# Crystals that contain bismuth: formation energy, net spin moment per atom and volume per atom

In VASP, with PBE, the formation energy, net spin moment per atom and volume per atom were calculated for 6 crystals that contain bismuth, and the table reports the results.

<table>
<tr><th>crystal</th><th>formation energy (eV/atom)</th><th>net moment per atom (μB)</th><th>volume per atom (Å³)</th></tr>
<tr><td>Hf5MnBi2 (I4/mcm)</td><td>-0.17</td><td>0.0</td><td>22.0</td></tr>
<tr><td>BaCo2BiSb (P4/nmm)</td><td>-0.18</td><td>0.0</td><td>22.8</td></tr>
<tr><td>TiV4CuBi2 (I4/mcm)</td><td>0.26</td><td>0.0</td><td>17.0</td></tr>
<tr><td>VCrPd3Bi4 (P6_3/mmc)</td><td>-0.05</td><td>0.0</td><td>21.4</td></tr>
<tr><td>VAlBi (P3_112)</td><td>0.22</td><td>0.2</td><td>18.8</td></tr>
<tr><td>FeBiSb (P2_1/c)</td><td>0.12</td><td>0.4</td><td>22.3</td></tr>
</table>

Crystals with a larger volume per atom mostly have a lower formation energy. With a volume per atom of 22.3 Å³, FeBiSb exceeds Hf5MnBi2 (22.0 Å³) in this respect, yet the formation energy of FeBiSb, 0.12 eV/atom, is higher than that of Hf5MnBi2, -0.17 eV/atom. Of all entries, TiV4CuBi2 shows the highest formation energy and BaCo2BiSb the lowest, with 0.26 eV/atom and -0.18 eV/atom respectively.

Volumes from PBE are usually slightly larger than measured ones, which makes the densities slightly too low.